We calculated the band gap on the k-point mesh and formation energy of 8 crystals that contain calcium at the PBE+U level with VASP. The values are listed in the table below. Gaps under 0.1 eV are given as zero.

| crystal | gap on the k-point mesh (eV) | formation energy (eV/atom) |
|---|---|---|
| CaMn4Fe3O12 (R-3) | 0.2 | −1.91 |
| CaCr7O12 (Im-3) | 0.0 | −2.28 |
| Ca4ZrMn3O12 (Amm2) | 0.0 | −2.72 |
| CaCrSi2O7 (Cmcm) | 0.8 | −2.90 |
| CaTb3Mn4O12 (Pm) | 0.0 | −2.92 |
| Ca3TiNiO6 (R-3c) | 3.2 | −3.00 |
| CaV2Al2O7 (C2/c) | 2.5 | −3.04 |
| Ca2CoSi2O7 (P-42_1m) | 3.3 | −3.08 |

The values of formation energy span the interval between −3.08 eV/atom, for Ca2CoSi2O7, and −1.91 eV/atom, for CaMn4Fe3O12. On the whole, the band gap on the k-point mesh tends to be smaller where the formation energy is higher. CaMn4Fe3O12 and Ca4ZrMn3O12 depart from this trend: CaMn4Fe3O12 has the higher formation energy (−1.91 eV/atom against −2.72 eV/atom), yet its band gap on the k-point mesh is larger (0.2 eV against 0.0 eV). The calculations say nothing about whether all of these crystals can be made. Some of them have so far been described only on paper.